Using CP2K 2026.2 with rev-vdW-DF2, we calculated the density and minimum direct gap for 12 crystals with the rock-salt structure. The table shows what came out. The column with the mean atomic mass needs no calculation, since the formula fixes it.

| crystal | density (g/cm³) | mean atomic mass (u) | minimum direct gap (eV) |
|---|---|---|---|
| PbSe | 7.8 | 143 | 0.3 |
| BaTe | 5.0 | 132 | 1.9 |
| SrTe | 4.8 | 108 | 2.4 |
| CaTe | 4.3 | 84 | 2.6 |
| SrSe | 4.5 | 83 | 2.7 |
| CsF | 4.6 | 76 | 5.6 |
| CsH | 3.5 | 67 | 2.2 |
| CaSe | 3.8 | 60 | 2.9 |
| RbF | 3.8 | 52 | 5.6 |
| NaBr | 3.2 | 51 | 4.0 |
| KF | 2.5 | 29 | 6.0 |
| CaO | 3.3 | 28 | 4.1 |

Crystals with a higher mean atomic mass mostly have a smaller minimum direct gap. Not every pair fits. CsF has a mean atomic mass of 76 u and NaBr one of 51 u, so the mean atomic mass of CsF is higher, but the minimum direct gap of CsF is larger: 5.6 eV, compared with 4.0 eV for NaBr. Among the crystals that contain fluorine, 3 in all, the mean minimum direct gap is 5.7 eV, while the remaining crystals average 2.6 eV. The minimum direct gap spans from 0.3 eV for PbSe to 6.0 eV for KF.